These 17 point defects in crystals that contain tellurium are listed with their change in volume per atom and maximum gap near the Fermi level, which we calculated with PBEsol in VASP.

| crystal | crystal structure | defect | change in volume (%) | max. gap near the Fermi level (eV) |
|---|---|---|---|---|
| Cd3Te2Se | Imm2 | 10% Sb | -0.30 | 0.34 |
| MgCdHgTe3 | P3m1 | Na-doped, cell of 24 atoms | 1.07 | 0.36 |
| Cd4TeSeS2 | I-42m | I-doped, cell of 32 atoms | 1.45 | 0.51 |
| AlInTeC | R3m | 14.3% As | -2.35 | 0.57 |
| Zn3Te2Se | P3m1 | 5.56% Ga | 0.94 | 0.61 |
| CdTe | wurtzite | 5.56% Al | 0.04 | 0.68 |
| MgCdTe2 | R3m | Ga-doped, +0.75% biaxial strain in the (0001) plane, cell of 28 atoms | 0.25 | 1.01 |
| Zn6WTeN8 | Pm | 12.5% C | 0.83 | 1.02 |
| MgZn4Te5 | R3m | Br-doped, cell of 30 atoms | 0.87 | 1.05 |
| Zn5CdTe6 | Cm | 10% Li | -0.38 | 1.12 |
| ZnTe | I-4m2 | 6.25% Li, +1.5% biaxial strain in the (001) plane | -0.20 | 1.22 |
| Mg3Te2S | P3m1 | Cl-doped, cell of 24 atoms | -1.52 | 1.37 |
| MgZnTe2 | P3m1 | N-doped, cell of 36 atoms | -4.99 | 1.39 |
| KLiTe | P4/nmm | Cd-doped, +1.5% biaxial strain in the (001) plane, cell of 24 atoms | 1.91 | 1.59 |
| Li2ZrTeO6 | R3 | Mg-doped, cell of 40 atoms | 1.70 | 2.22 |
| NaLiGeTeO6 | R3 | V-doped, cell of 40 atoms | -0.59 | 2.27 |
| MgTe | wurtzite | 12.5% Li | -1.44 | 2.38 |

Plot maximum gap near the Fermi level against change in volume per atom for this set and you get a scatter without an obvious trend. Looking at change in volume per atom, the range runs from -4.99 % for N-doped MgZnTe2 up to 1.91 % for Cd-doped KLiTe.